This entry gives the calculated volume per atom and density for 10 crystals of two elements, obtained with revPBE in VASP. The formula gives the mean atomic mass directly. It is not an outcome of the calculations.

\begin{tabular}{lrrrr}
\hline
crystal & structure & volume per atom (Å³) & mean atomic mass (u) & density (g/cm³) \\
\hline
SnS & Cmmm & 24.4 & 75 & 5.1 \\
InAs & wurtzite & 30.4 & 95 & 5.2 \\
GdIn3 & Cu3Au type & 26.2 & 125 & 7.9 \\
SrMg2 & P6\_3/mmc & 34.7 & 45 & 2.2 \\
HfC & rock salt & 12.7 & 95 & 12.5 \\
NaCl & wurtzite & 32.3 & 29 & 1.5 \\
In2Au & antifluorite & 25.9 & 142 & 9.1 \\
Ta2N & CdI2 type & 13.7 & 125 & 15.2 \\
Rb3Sr & Cu3Au type & 88.3 & 86 & 1.6 \\
PbTe & CsCl type & 32.9 & 167 & 8.4 \\
\hline
\end{tabular}

Rb3Sr shows the largest volume per atom in the table, at 88.3 Å³, while HfC shows the smallest volume per atom, at 12.7 Å³. A larger volume per atom generally goes along with a lower density in this table, although the trend is not strict. Against the trend, the density of PbTe is higher than that of SnS, 8.4 g/cm³ against 5.1 g/cm³, although its volume per atom is larger, 32.9 Å³ against 24.4 Å³. SnS packs its atoms more closely, yet PbTe has the higher density. The reason is the heavier atoms of PbTe, with a mean atomic mass of 167 u compared with 75 u. The volume per atom hardly differs between NaCl and PbTe, at 32.3 Å³ and 32.9 Å³, while the density differs clearly, at 1.5 g/cm³ and 8.4 g/cm³.